Listed here are 12 point defects in crystals that contain aluminium together with their maximum gap near the Fermi level and maximum atomic spin moment. The calculations used r2SCAN as implemented in VASP 6.6.1.

```
crystal	crystal structure	defect	max. gap near the Fermi level (eV)	max. spin moment of an atom (μB)
AlCuCl4	P-42c	Cu vacancy, cell of 23 atoms	4.0	0.271
Sc2AlGaO6	R3	Sn-doped, cell of 40 atoms	3.4	0.340
TaAlO4	C2/m	Al vacancy, cell of 35 atoms	3.1	0.695
GaAl3N4	Pm	C-doped, cell of 32 atoms	3.0	0.332
LaAlO3	R-3c	7.14% Pb	2.8	0.311
Al4CdO7	C2/c	6.25% Hg	2.7	0.185
ScAl5N6	R3	N vacancy (site 1 of 4), cell of 23 atoms	2.6	0.061
ScAlInN3	P-3m1	Sc vacancy, cell of 47 atoms	1.5	0.370
YAlGa4N6	Cm	Ga vacancy (site 2 of 2), cell of 35 atoms	1.3	0.542
Sc3AlGa2N6	Cm	Sc vacancy (site 1 of 3), cell of 35 atoms	1.3	0.584
AlGaS3	Cm	Al vacancy (4-fold site), cell of 29 atoms	0.9	0.375
AlAs	zinc blende	As interstitial, cell of 33 atoms	0.5	0.147
```

The maximum gap near the Fermi level and the maximum atomic spin moment of these crystals vary independently, as far as the table shows.